# On the density and mean nearest-neighbour distance of crystals that contain tungsten

Using SevenNet with SevenNet-l3i5, we computed density and mean nearest-neighbour distance for 12 crystals that contain tungsten. The values follow. Unlike the other columns, the mean atomic mass follows from the formula alone.

| crystal | density (g/cm³) | mean nearest-neighbour distance (Å) | mean atomic mass (u) |
|---|---|---|---|
| Au4W (I4/m) | 18.3 | 2.8652 | 194.34 |
| Ti2VWO8 (Cmmm) | 5.7 | 1.9654 | 38.21 |
| WC (P6_3mc) | 12.9 | 2.0331 | 97.93 |
| TaW5 (Cmmm) | 18.6 | 2.7542 | 183.36 |
| HfWN2 (P-3m1) | 14.4 | 2.2582 | 97.59 |
| Ta3W3C2N (P3) | 16.0 | 2.1274 | 125.82 |
| WC (Cmcm) | 14.7 | 2.0812 | 97.93 |
| WMo2TeO12 (I4mm) | 5.0 | 1.8815 | 43.46 |
| TiWSi2Ge2 (C2) | 8.0 | 2.5736 | 72.19 |
| ZrHfNb2WN5 (Imm2) | 10.4 | 2.1961 | 70.94 |
| WMoO6 (I4/mmm) | 5.4 | 1.9256 | 46.97 |
| WP (WC type) | 12.3 | 2.4566 | 107.41 |

With 2.8652 Å, Au4W tops the table in mean nearest-neighbour distance. At the bottom is WMo2TeO12, with 1.8815 Å. A higher mean atomic mass mostly goes with a larger mean nearest-neighbour distance. An exception: Ta3W3C2N has the higher mean atomic mass (125.82 u against 72.19 u for TiWSi2Ge2) but a smaller mean nearest-neighbour distance (2.1274 Å against 2.5736 Å).